# The elastic constant C33, Young's modulus, Debye temperature and mean nearest-neighbour distance of crystals of two elements

We have now completed PBEsol calculations in VASP for 7 crystals of two elements, and the table below gives the resulting elastic constant C33, Young's modulus, Debye temperature and mean nearest-neighbour distance for each of them.

```
crystal	structure	C33 (GPa)	Young's modulus (GPa)	elastic Debye temperature (K)	mean nearest-neighbour distance (Å)
Na2Tl	P6/mmm	52.19	19	130.79	3.170
BaMg2	P6_3/mmc	47.96	36	221.08	3.376
Si2Pb	P3m1	114.66	81	267.22	2.467
Nb2Si	CdI2 type	255.99	119	325.66	2.531
Al3Ag	P-6m2	138.67	95	359.31	2.804
Co2Ir	CdI2 type	463.21	370	461.25	2.474
BP	wurtzite	465.24	372	1067.48	1.952
```

In most cases, the crystals whose mean nearest-neighbour distance is larger are those whose elastic constant C33 is lower. Against this trend, Nb2Si combines a larger mean nearest-neighbour distance than Si2Pb (2.531 Å versus 2.467 Å) with an elastic constant C33 that is higher (255.99 GPa versus 114.66 GPa).

Although the mean nearest-neighbour distance of Si2Pb (2.467 Å) is very close to that of Co2Ir (2.474 Å), the two differ clearly in elastic constant C33, with 114.66 GPa against 463.21 GPa. Among these crystals, BaMg2 has the largest mean nearest-neighbour distance, at 3.376 Å, while BP has the smallest, at 1.952 Å.